Computed mean nearest-neighbour distance and band gap for crystals of four elements

The following table holds mean nearest-neighbour distance and band gap of 18 crystals of four elements, as computed with PBE+D3(BJ) in Quantum ESPRESSO 7.5. The mean atomic mass follows from the formula of each crystal and is no output of the calculations.

| crystal | structure | mean atomic mass (u) | mean nearest-neighbour distance (Å) | band gap (eV) |
|---|---|---|---|---|
| AuHg3SO | Pmm2 | 141 | 2.28 | 0.0 |
| Bi2TeSeS | R3m | 131 | 2.95 | 0.2 |
| SrPbAsI | Pmm2 | 124 | 2.94 | 0.2 |
| SnBi2P2I2 | R3m | 122 | 2.93 | 0.0 |
| BiSb3Te2Se4 | Pm | 115 | 2.85 | 0.3 |
| CuAu2Br2Cl | P3m1 | 109 | 2.68 | 0.0 |
| InBi3Se3S3 | R3m | 107 | 2.79 | 0.5 |
| Ga4Au4Se7S | P3m1 | 103 | 2.46 | 0.0 |
| In4Te2SeS | Pm | 103 | 2.67 | 0.3 |
| NaAuICl | Pmm2 | 96 | 2.66 | 0.8 |
| AgBiSCl2 | Cmcm | 84 | 2.65 | 1.1 |
| AlInSbP | R3m | 74 | 2.48 | 0.2 |
| CdGeCl2O2 | Pmm2 | 48 | 2.14 | 0.8 |
| AlCuSeO | R3m | 46 | 2.19 | 0.0 |
| Ag4C2N3F3 | P-62m | 46 | 1.67 | 0.0 |
| In2B2PN3 | P3m1 | 41 | 2.00 | 0.0 |
| NaAsNF | R3m | 33 | 2.12 | 1.5 |
| Li2Mg2CO | R3m | 15 | 2.13 | 0.0 |

Among these crystals, Bi2TeSeS shows the largest mean nearest-neighbour distance (2.95 Å), while Ag4C2N3F3 shows the smallest (1.67 Å). The mean nearest-neighbour distance and the mean atomic mass tend to rise together here: a larger mean nearest-neighbour distance usually comes with a higher mean atomic mass. Not every pair follows the pattern. For InBi3Se3S3 and AuHg3SO, the mean nearest-neighbour distances are 2.79 Å and 2.28 Å, so InBi3Se3S3 has the larger mean nearest-neighbour distance, yet the mean atomic masses are 107 u and 141 u, and the mean atomic mass of InBi3Se3S3 is the lower one. One more counterexample comes from Li2Mg2CO and Ag4C2N3F3. For mean nearest-neighbour distance, we get 2.13 Å for Li2Mg2CO and 1.67 Å for Ag4C2N3F3. For mean atomic mass, we get 15 u for Li2Mg2CO and 46 u for Ag4C2N3F3. So Li2Mg2CO has the larger mean nearest-neighbour distance but the lower mean atomic mass. The calculations say nothing about whether all these crystals can be made. Some exist only on paper.